### Computed maximum shift of a host atom and outward shift of the neighbours across a set of point defects in crystals that contain silicon

Using LAMMPS 22 Jul 2025, the maximum shift of a host atom and outward shift of the neighbours of the 13 point defects in crystals that contain silicon collected in this table were computed with Tersoff.

```
crystal  crystal structure                                                defect  max. shift of a host atom (Å)  mean outward shift of neighbours (Å)
Si5C                 P-6m2            Si vacancy (site 1 of 5), cell of 35 atoms                           0.56                                  0.40
SiC                   Imm2             C vacancy (site 3 of 3), cell of 29 atoms                           0.59                                  0.38
Si2C                  Imm2            Si vacancy (next to 2 C), cell of 29 atoms                           0.38                                  0.30
Si5C3                 P3m1      Si-on-C antisite (site 2 of 3), cell of 32 atoms                           0.44                                  0.24
Si2Ge                   Cm            Si vacancy (site 3 of 8), cell of 35 atoms                           0.25                                  0.21
Si7Ge                P-43m                          Ge vacancy, cell of 31 atoms                           0.20                                  0.20
Si9Ge5                  C2            Si vacancy (site 2 of 5), cell of 27 atoms                           0.26                                  0.20
Si5Ge                 P3m1           Si vacancy (site 9 of 10), cell of 47 atoms                           0.83                                  0.18
Si3Ge                 P3m1  Ge vacancy (next to 1 Ge and 3 Si), cell of 35 atoms                           0.19                                  0.17
Si9Ge                  I-4                   Si-on-Ge antisite, cell of 40 atoms                           0.03                                 -0.03
Si4Ge                  R3m            Ge vacancy (site 1 of 2), cell of 29 atoms                           0.62                                 -0.14
SiO2                    Cm           O vacancy (site 13 of 14), cell of 35 atoms                           0.33                                 -0.31
SiGe                    Cm            Ge vacancy (site 1 of 6), cell of 35 atoms                           2.61                                 -0.66
```

With 2.61 Å, the Ge vacancy in SiGe shows the largest maximum shift of a host atom in the table, while the smallest maximum shift of a host atom, 0.03 Å, belongs to the Si-on-Ge antisite in Si9Ge. Comparing the maximum shift of a host atom with the outward shift of the neighbours across the table reveals no systematic trend.